For 11 single layers, the table gives the ionisation energy, in-plane Young's modulus and mean nearest-neighbour distance as PBE calculations in GPAW yield them.

| crystal | ionisation energy (eV) | in-plane Young's modulus (N/m) | mean nearest-neighbour distance (Å) |
|---|---|---|---|
| Ga2TeSe | 5.31 | 58.14 | 2.5260 |
| WO2 | 6.35 | 234.08 | 2.0509 |
| Ga2TeS | 5.60 | 60.74 | 2.4606 |
| ZnCdCl4 | 7.93 | 27.47 | 2.5249 |
| PtSeS | 5.89 | 70.94 | 2.4424 |
| SnO2 | 8.33 | 119.27 | 2.1146 |
| GaInTe2 | 5.36 | 45.51 | 2.7172 |
| PbSb2Te4 | 5.15 | 72.36 | 3.1025 |
| SnTe | 4.14 | 32.86 | 2.9147 |
| Sn2SeS | 4.43 | 26.28 | 2.6770 |
| HfSe2 | 5.58 | 66.28 | 2.6885 |

On the whole, the mean nearest-neighbour distance falls as the ionisation energy rises: where the ionisation energy is higher, the mean nearest-neighbour distance is mostly smaller. ZnCdCl4 and PtSeS run against this trend: ZnCdCl4 has the higher ionisation energy (7.93 eV against 5.89 eV), yet its mean nearest-neighbour distance is larger, 2.5249 Å against 2.4424 Å. At the top of the range in ionisation energy stands SnO2 with 8.33 eV. At the bottom stands SnTe with 4.14 eV.